## Table of transverse speed of sound, Young's modulus and mean nearest-neighbour distance for crystals that contain nickel

For 11 crystals that contain nickel I give here the transverse speed of sound, Young's modulus and mean nearest-neighbour distance. The values come from my own calculations with PBE, run in the unnamed code.

| crystal | structure | transverse speed of sound (km/s) | Young's modulus (GPa) | mean nearest-neighbour distance (Å) |
|---|---|---|---|---|
| NiSbO3 | R3 | 2.9 | 145.57 | 2.06 |
| Rb3KNi2O4 | Amm2 | 1.9 | 30.99 | 2.17 |
| NiSi | Pmmn | 3.3 | 173.97 | 2.35 |
| NiSi2 | fluorite | 3.2 | 129.60 | 2.36 |
| Fe3Co2Ni | P-3m1 | 2.2 | 107.44 | 2.46 |
| MnFeNi6 | Fm-3m | 3.4 | 250.88 | 2.52 |
| Zn2NiPd | Pmmm | 2.5 | 153.49 | 2.58 |
| Al4Ni3Ag | R-3m | 3.2 | 157.34 | 2.59 |
| ZnNiSn2 | P-3m1 | 2.1 | 87.07 | 2.60 |
| Zr4Ni3PdSn4 | P-43m | 3.0 | 171.25 | 2.68 |
| NiAg | P4/mmm | 2.1 | 119.79 | 2.71 |

I find the largest mean nearest-neighbour distance for NiAg and the smallest for NiSbO3, at 2.71 Å and 2.06 Å respectively. I find no clear connection between mean nearest-neighbour distance and transverse speed of sound among these crystals. The mean nearest-neighbour distance hardly differs between Al4Ni3Ag (2.59 Å) and ZnNiSn2 (2.60 Å), yet the transverse speed of sound does: 3.2 km/s against 2.1 km/s.